# Mean nearest-neighbour distance and band gap for a set of films with (11-20) faces

Calculations with PBE in GPAW gave the mean nearest-neighbour distance and band gap of 16 films with (11-20) faces, which are listed here.

```
crystal            crystal structure                    film  mean nearest-neighbour distance (Å)  band gap (eV)
Cs2GaAgCl6(11-20)              P-3m1                   7.4 Å                                 2.60           2.50
In2Te3(11-20)                   R-3m                   4.3 Å                                 2.81           1.14
Al2CS(11-20)                     R3m                   6.9 Å                                 2.01           1.13
SiC(11-20)                     P-6m2                   6.2 Å                                 1.68           0.78
CaCuP(11-20)                P6_3/mmc                   8.1 Å                                 2.47           0.73
YInP2(11-20)                    R-3m                   8.0 Å                                 2.62           0.35
Zr2CN(11-20)                    R-3m                   9.9 Å                                 2.23           0.00
HfGa(11-20)                  WC type                   6.2 Å                                 2.83           0.00
TaNbN2(11-20)                  P-6m2                   7.4 Å                                 2.11           0.00
Rh2Ir(11-20)               CdI2 type                   4.1 Å                                 2.56           0.00
ZnAl(11-20)                     R-3m                   7.2 Å                                 2.71           0.00
NaCrSe2(11-20)                  R-3m                   3.8 Å                                 2.54           0.00
CoNiSi2As2(11-20)                R3m                   6.1 Å                                 2.35           0.00
As3P2(11-20)                       –  10 Å, P at the surface                                 2.30           0.00
GeSnC2(11-20)                    R3m                   5.1 Å                                 1.75           0.00
VMnBi2(11-20)                  P-3m1                   4.2 Å                                 2.81           0.00
```

The mean nearest-neighbour distance ranges from 1.68 Å for SiC(11-20) to 2.83 Å for HfGa(11-20). Sorting by the band gap does not bring the mean nearest-neighbour distance into any recognizable order. Although In2Te3(11-20) and Al2CS(11-20) differ little in band gap, with 1.14 eV and 1.13 eV, the mean nearest-neighbour distance is 2.81 Å for In2Te3(11-20) and 2.01 Å for Al2CS(11-20).